### Tabulated maximum zone-centre phonon frequency without LO shift and Debye temperature of crystals that contain zinc

Listed below are 11 crystals that contain zinc together with their maximum zone-centre phonon frequency without LO shift and Debye temperature, as calculated with SevenNet-0+D3(BJ) using SevenNet.

| crystal | structure | max. phonon at Γ, no LO shift (cm⁻¹) | elastic Debye temperature (K) |
|---|---|---|---|
| MgSc4ZnO8 | F-43m | 612.74 | 576.7 |
| Mg4ZnCdO6 | P-3m1 | 604.92 | 588.1 |
| Zn2CdHgTe2Se2 | Cmm2 | 183.22 | 151.0 |
| ZnBe2Cd3O6 | P1 | 775.55 | 356.8 |
| Sc2ZnSe2S2 | Cmm2 | 311.92 | 208.0 |
| Zn4SiSnO8 | F-43m | 752.10 | 410.4 |
| Zn2SiSnO6 | R3 | 675.43 | 403.3 |
| Mg2Zn3Cd2S7 | R3m | 347.96 | 286.5 |
| ZnBe2Cd3Se6 | P1 | 511.28 | 225.1 |
| Sr2ZnTeO6 | C2/m | 702.59 | 350.6 |
| SrZnNF | P4/nmm | 534.87 | 319.8 |

The maximum zone-centre phonon frequency without LO shift and the Debye temperature tend to rise together: where the maximum zone-centre phonon frequency without LO shift is higher, the Debye temperature is mostly higher too. One counterexample is ZnBe2Cd3O6, whose maximum zone-centre phonon frequency without LO shift of 775.55 cm⁻¹ is higher than that of Mg4ZnCdO6 (604.92 cm⁻¹). Its Debye temperature of 356.8 K is nevertheless lower than the 588.1 K found for Mg4ZnCdO6. Another counterexample is given by Sr2ZnTeO6 and MgSc4ZnO8. With 702.59 cm⁻¹, the maximum zone-centre phonon frequency without LO shift of Sr2ZnTeO6 is higher than the 612.74 cm⁻¹ of MgSc4ZnO8, whereas the Debye temperature of Sr2ZnTeO6, 350.6 K, is lower than that of MgSc4ZnO8, 576.7 K.

Calculations of this kind do not show whether all of these crystals can be made, and some of them exist only on paper.